**Calculated effective electron mass, minimum direct gap and effective hole mass of sheets that contain tellurium**

The table below lists the effective electron mass, minimum direct gap and effective hole mass of 9 sheets that contain tellurium, calculated with LDA in CP2K 2026.2. The calculations start from structures that had been relaxed beforehand with r2SCAN+D3(BJ).

| crystal | form | electron mass (mₑ) | minimum direct gap (eV) | hole mass (mₑ) |
|---|---|---|---|---|
| MoTeS | single layer | 0.662 | 1.5 | 2.942 |
| Mo2TeS3 | 2 layers | 0.644 | 1.3 | 1.440 |
| GaTe | single layer | 0.283 | 1.4 | 0.327 |
| In4TeSeS2 | 2 layers | 0.167 | 0.7 | 0.265 |
| Ga2TeSe | single layer | 0.148 | 1.2 | 0.186 |
| BiSb5Te9 | single layer | 0.091 | 0.9 | 0.523 |
| Bi3SbTe6 | single layer | 0.088 | 1.1 | 0.440 |
| Bi2Te3 | single layer | 0.086 | 1.2 | 0.483 |
| GeBiTe3 | 4 layers | 0.082 | 0.5 | 0.621 |

At 1.5 eV, the minimum direct gap of MoTeS is the largest listed here. The smallest value, 0.5 eV, is that of GeBiTe3. As a rule, though with some exceptions, the crystals with the larger minimum direct gaps also have the larger effective electron masses. Not every pair follows the pattern. For Bi2Te3 and In4TeSeS2, the minimum direct gaps are 1.2 eV and 0.7 eV, so Bi2Te3 has the larger minimum direct gap, yet the effective electron masses are 0.086 mₑ and 0.167 mₑ, and the effective electron mass of Bi2Te3 is the smaller one. The 4 crystals that contain bismuth have a mean minimum direct gap of 0.9 eV, and the others one of 1.2 eV.